For 11 crystals that contain oxygen I computed the band gaps with HSE06@PBE in GPAW. The table gives the results. All structures come from an earlier relaxation with r2SCAN. Only the mean atomic mass is not a calculated quantity here, since it follows from the formula.

```
crystal,band gap (eV),mean atomic mass (u)
SiO2 (P4_12_12),7.5,20.0
Na2MgC2O6 (R-3),6.7,17.3
Y2Si2O7 (C2/m),6.6,31.5
NaLaZr2O6 (Pmma),5.6,44.0
Si2SnO6 (C222),5.2,30.1
CaGeO3 (R-3c),4.7,32.1
K2IBrO6 (R3m),4.3,38.1
LaInO3 (Pnma),4.3,60.3
BiOF (R-3m),4.2,81.3
Hf2SnO6 (P-3m1),4.2,63.5
Zn2Cd3Sn3O8 (C2),1.3,59.5
```

In general, where the mean atomic mass is higher, the band gap tends to be smaller. This does not hold for NaLaZr2O6 and CaGeO3. With 44.0 u against 32.1 u, NaLaZr2O6 has the higher mean atomic mass, yet its band gap is larger: 5.6 eV against 4.7 eV. Taking the 3 crystals that contain silicon separately, I get a mean band gap of 6.4 eV. The other crystals average 4.4 eV. For LaInO3 the mean atomic mass is 60.3 u and the band gap 4.3 eV. For Zn2Cd3Sn3O8 the mean atomic mass is similar at 59.5 u, but the band gap is clearly different at 1.3 eV. The largest band gap I found is that of SiO2 (7.5 eV). The smallest band gap is that of Zn2Cd3Sn3O8 (1.3 eV).